# Calculated volume per atom and density across crystals that contain arsenic

The values of volume per atom and density in the table come from PET-OMat-S calculations in UPET on 12 crystals that contain arsenic. Such calculations cannot settle whether each crystal here can be made, and a few of them exist only on paper.

```
crystal             volume per atom (Å³)  density (g/cm³)
VZn2AsO7 (Cm)                      12.56              4.4
Al2BSbAs2 (P3m1)                   22.42              4.2
Al2Ga3As3P2 (R3m)                  22.53              4.1
AgAs3 (Cu3Au type)                 19.50              7.1
GaInAsN (Pmc2_1)                   19.28              5.9
AlGa5As3P3 (Cm)                    22.27              4.3
AlGa3As3N (Pmm2)                   19.84              5.0
Mn2SbAsO6 (R3m)                    13.69              4.9
Al2InAs3 (I-4m2)                   25.39              4.3
AlIn5As6 (P3m1)                    28.58              5.1
ZnBiAsSe (R3m)                     30.65              5.8
Ga5As2P3 (C2)                      21.96              4.5
```

We find no clear link between the volume per atom and the density in this set. For every crystal, density is the ratio of mean atomic mass to volume per atom. A factor of 1.6605 converts u per Å³ into g/cm³. Of all entries, ZnBiAsSe has the largest volume per atom, at 30.65 Å³, and VZn2AsO7 has the smallest, at 12.56 Å³.